The table below lists the density of states near the Fermi level and mean nearest-neighbour distance of 15 crystals of space group Cm, which I calculated with PBEsol in VASP. The column with the mean atomic mass is determined by the formula of each crystal rather than by the calculations.

\begin{tabular}{lrrr}
\hline
crystal & DOS within 0.2 eV of the Fermi level (states/eV per atom) & mean nearest-neighbour distance (Å) & mean atomic mass (u) \\
\hline
SiGe4C5 & 0.123 & 1.84 & 38 \\
MgMnGe2N4 & 0.145 & 1.88 & 35 \\
Si6GeC3 & 0.127 & 1.90 & 28 \\
CdCu4O5 & 0.929 & 1.95 & 45 \\
Nb3VC2N2 & 0.571 & 2.15 & 48 \\
TaNb2C3 & 0.807 & 2.25 & 67 \\
HfSi4Ge5 & 0.159 & 2.41 & 65 \\
Si5Sn3 & 0.149 & 2.44 & 62 \\
Ag2HgSiTeSe3 & 0.065 & 2.45 & 101 \\
WMoSb2P2 & 0.219 & 2.48 & 98 \\
CoNiPd2 & 1.150 & 2.52 & 83 \\
Fe3CoPd3 & 0.890 & 2.54 & 78 \\
Al3NiAg3 & 0.237 & 2.55 & 66 \\
TaNbW2Si5 & 0.395 & 2.56 & 87 \\
NaLaZn2Ag2 & 0.619 & 2.77 & 85 \\
\hline
\end{tabular}

NaLaZn2Ag2 has the largest mean nearest-neighbour distance in the table, at 2.77 Å, while the smallest mean nearest-neighbour distance, 1.84 Å, belongs to SiGe4C5. There is a general tendency for the mean nearest-neighbour distance to be larger when the mean atomic mass is higher. For Ag2HgSiTeSe3 and Al3NiAg3, the trend is reversed: Ag2HgSiTeSe3 has the higher mean atomic mass of the two (101 u and 66 u), but the mean nearest-neighbour distance of Ag2HgSiTeSe3 (2.45 Å) is smaller than that of Al3NiAg3 (2.55 Å).